Table of crystals of three elements with their computed density, Fermi velocity and density of states near the Fermi level

Each row is one of 8 crystals of three elements, and the columns give the density, Fermi velocity and density of states near the Fermi level. The numbers are calculated, using PW91 as implemented in SIESTA 5.4.2. As a rule, PW91 gives slightly larger volumes than measured, and therefore slightly lower densities.

```
crystal,density (g/cm³),mean Fermi velocity (×10⁵ m/s),DOS within 0.2 eV of the Fermi level (states/eV per atom)
InAuP2 (P-4m2),6.625,6.136,0.2
Al2CoRh (C2/m),6.649,3.645,0.7
HgSnS2 (P4/mmm),7.009,7.801,0.2
Lu2MgAl (Heusler),7.193,4.064,0.6
ZrNbN2 (R-3m),7.658,8.127,0.4
CuPd2Sb (P-6m2),8.763,6.560,0.5
TaVC2 (P4/mmm),10.283,5.147,0.5
HfMoN (P3m1),11.488,5.493,0.3
```

In this table there is no clear connection between the density and the density of states near the Fermi level. If you scan the density column, the top value belongs to HfMoN with 11.488 g/cm³ and the bottom value to InAuP2 with 6.625 g/cm³.